I calculated the density and mean nearest-neighbour distance of 19 crystals that contain selenium with PBE in Quantum ESPRESSO and list the results in the table below. The column of mean atomic masses reflects only the composition given by each formula, not the calculations.

| crystal | mean atomic mass (u) | density (g/cm³) | mean nearest-neighbour distance (Å) |
|---|---|---|---|
| Hg4TeSeS2 (P3m1) | 134 | 7.340 | 2.66 |
| Hg4SeS3 (P-43m) | 122 | 7.277 | 2.62 |
| SnPb4SeS4 (I4mm) | 115 | 6.971 | 2.88 |
| Ba2TaBiSe6 (Fm-3m) | 114 | 6.097 | 2.83 |
| HgPd2Se3 (P-3m1) | 108 | 8.237 | 2.56 |
| Cd2TeSe (P3m1) | 108 | 5.416 | 2.73 |
| WSe3 (P6/mmm) | 105 | 5.332 | 2.48 |
| Cd8TeSe7 (P3m1) | 99 | 5.372 | 2.69 |
| Cd6TeSe2S3 (P4/mmm) | 88 | 6.290 | 2.79 |
| ZnCd3Se2S2 (Fmm2) | 78 | 4.941 | 2.48 |
| Zn3CdSe4 (P-43m) | 78 | 5.185 | 2.52 |
| Nb2SeS (P-6m2) | 74 | 7.365 | 2.55 |
| GaCuSe2 (I-42d) | 73 | 5.359 | 2.44 |
| K2NaNb3Se9 (P3m1) | 73 | 4.350 | 2.63 |
| CuSe (P6_3/mmc) | 71 | 5.784 | 2.39 |
| NiSe (NiAs type) | 69 | 7.400 | 2.50 |
| Zn2SeS (Pmc2_1) | 60 | 4.610 | 2.39 |
| Be3CdSe3S (R3m) | 51 | 4.367 | 2.26 |
| SeO2 (P4_12_12) | 37 | 3.805 | 1.68 |

In terms of mean nearest-neighbour distance, SnPb4SeS4 (2.88 Å) and SeO2 (1.68 Å) mark the two ends of the set. As a rule, though not without exceptions, the crystals with a higher mean atomic mass are also those whose mean nearest-neighbour distance is larger.

An exception: WSe3 has a higher mean atomic mass than K2NaNb3Se9 (105 u against 73 u), yet its mean nearest-neighbour distance of 2.48 Å is smaller than the 2.63 Å of K2NaNb3Se9. I find another exception in Hg4SeS3 and Cd6TeSe2S3. With 122 u against 88 u, Hg4SeS3 has the higher mean atomic mass, but its mean nearest-neighbour distance is smaller than that of Cd6TeSe2S3, at 2.62 Å compared with 2.79 Å.